### Films that contain oxygen and their computed electron affinity, surface energy, ionisation energy and band gap

For 13 films that contain oxygen, the following table gives the electron affinity, surface energy, ionisation energy and band gap. These values come from calculations with r2SCAN, carried out in the unnamed code.

\begin{tabular}{lrrrrrr}
\hline
crystal & crystal structure & film & electron affinity (eV) & surface energy (J/m²) & ionisation energy (eV) & band gap (eV) \\
\hline
Sr2TaGaO6(100) & I4/m & 11.1 Å & 2.3 & 1.434 & 6.10 & 3.77 \\
InGaZnO4(11-20) & R3m & 6.7 Å & 4.4 & 1.214 & 6.51 & 2.11 \\
Li2MgZrO4(100) & I-4m2 & 6.3 Å & 1.9 & 1.082 & 5.32 & 3.44 \\
ZnSnO3(001) & C2/m & 11.8 Å & 5.8 & 0.787 & 8.02 & 2.23 \\
Na2Be2O3(001) & P2\_1/c & 9.8 Å & 1.2 & 0.907 & 4.91 & 3.69 \\
MgTiO3(0001) & R-3 & 9.4 Å & 1.6 & 2.131 & 4.49 & 2.85 \\
CrIn2TeO8(010) & Cmmm & 6.9 Å & 6.5 & 0.600 & 6.93 & 0.39 \\
Lu2Si3N4O3(100) & P-42\_1m & 11.4 Å & 3.0 & 2.752 & 4.85 & 1.87 \\
LiSbO3(11-20) & R-3 & 5.2 Å & 4.7 & 1.098 & 7.26 & 2.57 \\
In2O3(0001) & R-3c & 9.7 Å & 4.6 & 1.359 & 6.55 & 1.96 \\
AgIO4(001) & I4\_1/a & 5.8 Å & 6.3 & 0.271 & 7.33 & 1.03 \\
La3LuO6(010) & Cm & 7.7 Å & 1.0 & 1.036 & 4.22 & 3.24 \\
HfO2(001) & P2\_1/c & 10.6 Å & 2.8 & 1.715 & 7.48 & 4.71 \\
\hline
\end{tabular}

ZnSnO3(001) stands out with an ionisation energy of 8.02 eV, the highest in the table, while the ionisation energy of La3LuO6(010), at 4.22 eV, is the lowest. A general trend links the two properties, in that a higher ionisation energy usually comes with a larger electron affinity. A counterexample is provided by HfO2(001), whose ionisation energy of 7.48 eV is higher than the 6.93 eV of CrIn2TeO8(010), while its electron affinity (2.8 eV) is nevertheless smaller than the 6.5 eV of CrIn2TeO8(010).